### Change in volume per atom and distance to the site's neighbours of point defects in crystals that contain gallium, calculated values

Calculated change in volume per atom and distance to the site's neighbours of 16 point defects in crystals that contain gallium are collected in the table. All values were obtained with MACE-MPA-0 in MACE 0.3.16.

```
crystal       crystal structure                      defect  change in volume (%)  mean distance to neighbours (Å)
Ga4AsP3                      Cm                    16.7% Si                  1.24                             2.37
Ga3Pd7                     C2/m                    14.3% In                  3.67                             2.92
AlGa2N3                      R3  Cd-doped, cell of 24 atoms                  3.92                             2.21
AlGaPN                     P3m1   C-doped, cell of 36 atoms                 -0.10                             2.02
Al4GaN5                     R3m                        5% O                  1.00                             2.04
Al5GaN6                    P3m1  Mg-doped, cell of 48 atoms                  0.51                             2.03
Sc2AlGaN4                   I-4  Ge-doped, cell of 32 atoms                 -0.33                             1.91
GaInO3                 P6_3/mmc   S-doped, cell of 30 atoms                  3.77                             2.40
Ga2PN                       R3m   C-doped, cell of 28 atoms                 -0.35                             2.04
Ga2CdO4                  spinel                     12.5% N                  0.22                             2.02
GaAlSb2                   P-4m2   S-doped, cell of 32 atoms                 -1.84                             2.54
GaIn3N4                    P3m1  Sn-doped, cell of 32 atoms                  1.54                             2.16
Al5GaSbAs3P2                 Cm                    6.67% Zn                  0.20                             2.50
Ga2HgS4                     I-4  In-doped, cell of 35 atoms                 -0.44                             2.52
Mg2Al3GaO8                   Cm  Ge-doped, cell of 28 atoms                  2.57                             2.19
ScGa2InO6                    R3                     16.7% N                  2.98                             2.10
```

- Ordering the crystals by change in volume per atom does not produce a recognizable trend in the distance to the site's neighbours.
- Separating the 7 crystals that contain nitrogen from the rest gives a mean distance to the site's neighbours of 2.06 Å for this group and 2.40 Å for the remainder.
- Ga3Pd7 with 14.3% In has the largest distance to the site's neighbours in the table, and Ge-doped Sc2AlGaN4 has the smallest distance to the site's neighbours.